For 10 crystals that contain vanadium, the density, mean nearest-neighbour distance and density of states near the Fermi level were computed at the SOGGA level with VASP. The values are given in the table.

| crystal | density (g/cm³) | mean nearest-neighbour distance (Å) | DOS within 0.2 eV of the Fermi level (states/eV per atom) |
|---|---|---|---|
| V2Ir3Ru3 (R-3m) | 15.266 | 2.6607 | 0.76 |
| Ta2V2CN (P3m1) | 11.336 | 2.0606 | 0.43 |
| TaVNi6 (Pmm2) | 10.753 | 2.4483 | 0.76 |
| V3W (Fm-3m) | 10.307 | 2.6019 | 1.34 |
| ZrV2CN2 (Imm2) | 6.593 | 2.0501 | 0.57 |
| TiVAs (P4/nmm) | 6.337 | 2.5413 | 0.63 |
| V3B2 (P4/mbm) | 6.043 | 2.0754 | 0.36 |
| TiVN (P4/nmm) | 5.820 | 1.9685 | 0.47 |
| TiVCN (P4mm) | 5.740 | 2.0573 | 0.53 |
| TiVC (P4/nmm) | 5.419 | 2.0063 | 0.76 |

Crystals with a higher density mostly showed a larger mean nearest-neighbour distance as well. The comparison of Ta2V2CN with TiVAs ran counter to this: a density of 11.336 g/cm³ against 6.337 g/cm³ came with a mean nearest-neighbour distance of 2.0606 Å against 2.5413 Å, so the mean nearest-neighbour distance of Ta2V2CN was smaller. A second deviation was observed for ZrV2CN2, whose density of 6.593 g/cm³ exceeded the 6.043 g/cm³ of V3B2, and whose mean nearest-neighbour distance of 2.0501 Å was nonetheless smaller than that of V3B2 (2.0754 Å).